# A table of volume per atom, bulk modulus and shear modulus for crystals that contain manganese

We begin with a table of 10 crystals that contain manganese and their volume per atom, bulk modulus and shear modulus. The values come from calculations with SevenNet-l3i5, carried out in SevenNet.

| crystal | structure | volume per atom (Å³) | bulk modulus (GPa) | shear modulus (GPa) |
|---|---|---|---|---|
| LaMnZn2 | P4/mmm | 19.2 | 55 | 25.7 |
| MnAl2FeF10 | C2/m | 12.5 | 93 | 41.0 |
| MnFeCo2P2 | Pmn2_1 | 11.0 | 133 | 59.7 |
| MnCoCu3Pd3 | Pmm2 | 13.7 | 139 | 44.0 |
| MnFeNi2 | Pmmm | 11.3 | 141 | 64.3 |
| HfTa3Mn2Sb2 | Pm | 18.0 | 157 | 36.2 |
| MnFeCo2Ni2Pd2 | Pmmm | 12.4 | 163 | 69.7 |
| MnAl4Co2Ni | Cmmm | 12.1 | 166 | 72.5 |
| MnFeNi2 | P-6m2 | 10.8 | 183 | 85.6 |
| Mn8Ru4Si3Ge | P-43m | 12.3 | 219 | 42.2 |

Among the crystals in the table, LaMnZn2 has the largest volume per atom (19.2 Å³), and MnFeNi2 (P-6m2) has the smallest volume per atom (10.8 Å³). The volume per atom and the shear modulus tend to move in opposite directions: where the volume per atom is larger, the shear modulus is mostly lower. An exception is MnFeCo2Ni2Pd2. Its volume per atom (12.4 Å³) is larger than that of MnFeCo2P2 (11.0 Å³), while its shear modulus (69.7 GPa) is higher than that of MnFeCo2P2 (59.7 GPa). If we take the 5 crystals that contain iron, their mean volume per atom is 11.6 Å³. For the remaining crystals it is 15.1 Å³. Although MnAl4Co2Ni and Mn8Ru4Si3Ge differ little in volume per atom (12.1 Å³ against 12.3 Å³), their shear moduli are clearly apart: 72.5 GPa against 42.2 GPa.